This memo collects calculated net spin moment per atom, formation energy and volume per atom for 13 crystals of space group C2/m. The calculations were run with PBE in VASP. The mean atomic mass column follows from the chemical formula and does not depend on the calculations.

| crystal | net moment per atom (μB) | mean atomic mass (u) | formation energy (eV/atom) | volume per atom (Å³) |
|---|---|---|---|---|
| K4Mn2Pt7 | 0.000 | 126 | −0.009 | 21.9 |
| Mn5Cu4As4 | 0.000 | 64 | −0.023 | 14.1 |
| Mn2Ga7Cd3 | 0.000 | 78 | −0.023 | 19.2 |
| MnCrAl24 | 0.000 | 29 | −0.081 | 16.2 |
| ZnNi3Pt2 | 0.274 | 105 | −0.180 | 13.0 |
| La8Co2Rh3C12 | 0.000 | 67 | −0.290 | 16.8 |
| In9Ni2Pt11 | 0.000 | 150 | −0.381 | 17.7 |
| TiV2WSe8 | 0.288 | 80 | −0.578 | 20.4 |
| V3CrP3 | 0.000 | 43 | −0.760 | 12.9 |
| MnH4Cl2O2 | 0.556 | 18 | −1.069 | 14.0 |
| ZrRuPb2O6 | 0.200 | 70 | −1.741 | 13.5 |
| Ba2SrCdFe2O6 | 0.560 | 57 | −1.841 | 15.8 |
| Li2TaMn3O8 | 0.283 | 35 | −2.072 | 11.1 |

In most cases, a larger net spin moment per atom goes together with a lower formation energy. Compare ZnNi3Pt2 and V3CrP3: the net spin moment per atom is larger for ZnNi3Pt2 (0.274 μB as opposed to 0.000 μB), yet the formation energy of ZnNi3Pt2 is higher, at −0.180 eV/atom against −0.760 eV/atom. In the comparison of TiV2WSe8 with ZrRuPb2O6, the tendency is broken as well. The net spin moment per atom is 0.288 μB for TiV2WSe8 and 0.200 μB for ZrRuPb2O6, so TiV2WSe8 has the larger net spin moment per atom. The formation energy of TiV2WSe8 is still higher, with −0.578 eV/atom against −1.741 eV/atom. The formation energy ranges from −2.072 eV/atom for Li2TaMn3O8 to −0.009 eV/atom for K4Mn2Pt7. Averaged over the 4 crystals that contain oxygen, the formation energy is −1.681 eV/atom, compared with −0.258 eV/atom for the rest. The net spin moment per atom of TiV2WSe8 (0.288 μB) is close to that of Li2TaMn3O8 (0.283 μB), but the formation energy is clearly different, at −0.578 eV/atom against −2.072 eV/atom.

The densities here are likely slightly too low, since PBE usually gives volumes a little larger than measured.